# Computed mean nearest-neighbour distance, band gap and ionisation energy across films with (001) faces

So far, 8 films with (001) faces have been calculated with r2SCAN in the unnamed plane-wave code, and their mean nearest-neighbour distance, band gap and ionisation energy are listed in the table.

```
crystal        crystal structure                     film  mean nearest-neighbour distance (Å)  band gap (eV)  ionisation energy (eV)
MgSiO3(001)                 C2/m                    5.6 Å                                1.681          3.601                    6.66
Na2Be2O3(001)             P2_1/c                   12.3 Å                                1.778          3.657                    4.84
GaBiO3(001)                 Pcca                    9.9 Å                                1.890          2.195                    4.61
HfO2(001)                 rutile                    6.4 Å                                1.944          4.821                    6.72
Zr3HfO8(001)                Immm                   10.4 Å                                2.027          3.111                    7.11
Th2CeO6(001)                Immm                    5.8 Å                                2.326          1.761                    4.25
Sr2NF(001)                     –   13 Å, F at the surface                                2.560          1.174                    2.49
NaAgCl2(001)                   –  11 Å, Na at the surface                                2.754          2.385                    5.04
```

Among these crystals, HfO2(001) has the largest band gap (4.821 eV) and Sr2NF(001) the smallest (1.174 eV). Looking across the table, band gap and ionisation energy tend to rise together, although the trend is not strict. The trend does not hold for Na2Be2O3(001) and Zr3HfO8(001). Although Na2Be2O3(001) has the larger band gap (3.657 eV against 3.111 eV), its ionisation energy is lower: 4.84 eV against 7.11 eV.